Results: mean nearest-neighbour distance, surface energy, electron affinity and band gap of films with (110) faces that contain arsenic

For 12 films with (110) faces that contain arsenic, the mean nearest-neighbour distance, surface energy, electron affinity and band gap were computed with PBE using VASP, and the results are collected in the following table.

```
crystal        crystal structure    film  mean nearest-neighbour distance (Å)  surface energy (J/m²)  electron affinity (eV)  band gap (eV)
BAs(110)             zinc blende  20.4 Å                                2.069                   1.46                     4.8            0.3
RuOsAs4(110)                P2/m   5.3 Å                                2.431                   0.73                     4.3            0.2
AlAs(110)            zinc blende   8.0 Å                                2.456                   0.70                     4.2            1.2
ScAsO4(110)             I4_1/amd   9.7 Å                                1.791                   0.69                     4.7            3.2
AlBAs2(110)                 C2/m   3.5 Å                                2.015                   0.68                     4.6            0.3
GaAs(110)            zinc blende   8.2 Å                                2.470                   0.55                     3.9            1.1
InAs(110)            zinc blende   6.5 Å                                2.670                   0.48                     4.4            0.5
LiCdAs(110)         half-Heusler   8.9 Å                                2.691                   0.47                     3.7            0.5
Ga2AsP(110)               Pmc2_1   3.4 Å                                2.352                   0.43                     3.4            2.0
CdSiAs2(110)               I-42d   4.2 Å                                2.388                   0.43                     4.3            1.0
AlInSbAs(110)             P222_1   8.8 Å                                2.586                   0.42                     3.8            1.1
NaAlAsI(110)                Fmmm  11.7 Å                                2.657                   0.21                     3.7            0.6
```

- A broad positive relation between electron affinity and surface energy is observed: a larger electron affinity mostly goes with a higher surface energy.
- A counterexample is InAs(110), whose electron affinity (4.4 eV) is larger than that of AlAs(110) (4.2 eV) but whose surface energy (0.48 J/m²) is lower than the value for AlAs(110) (0.70 J/m²).
- The surface energies range from 0.21 J/m² for NaAlAsI(110) to 1.46 J/m² for BAs(110).